Table: densities of states near the Fermi level of crystals that contain nitrogen

This table holds the calculated densities of states near the Fermi level of 11 crystals that contain nitrogen. The calculations were done in FLEUR MaX-R8.1 at the PBE level. Before these calculations, all structures were relaxed with r2SCAN. The column with the mean atomic mass needs no calculation, since the formula alone determines it.

| crystal | structure | DOS within 0.2 eV of the Fermi level (states/eV per atom) | mean atomic mass (u) |
|---|---|---|---|
| BeSiN2 | P-6m2 | 0.11 | 16.3 |
| Nb3MoN4 | Pmm2 | 0.28 | 53.8 |
| NbN | wurtzite | 0.29 | 53.5 |
| Zr5CN4 | I4/m | 0.30 | 52.4 |
| Ti5CN4 | I4/m | 0.39 | 30.7 |
| NbN | rock salt | 0.45 | 53.5 |
| ZrWMo2N4 | P2/m | 0.46 | 65.4 |
| ZrW2N3 | I4/mmm | 0.50 | 83.5 |
| Ba2N | R-3m | 0.62 | 96.2 |
| WMoN2 | P3m1 | 0.66 | 77.0 |
| Hf2TaWN2 | P4mm | 0.83 | 125.0 |

Crystals with a higher density of states near the Fermi level mostly have a higher mean atomic mass as well. An exception: Ti5CN4 has a density of states near the Fermi level of 0.39 states/eV per atom and Nb3MoN4 one of 0.28 states/eV per atom, so the density of states near the Fermi level of Ti5CN4 is higher. Even so, the mean atomic mass of Ti5CN4 (30.7 u) is lower than that of Nb3MoN4 (53.8 u). Hf2TaWN2 has the highest density of states near the Fermi level of all entries (0.83 states/eV per atom), while BeSiN2 has the lowest (0.11 states/eV per atom).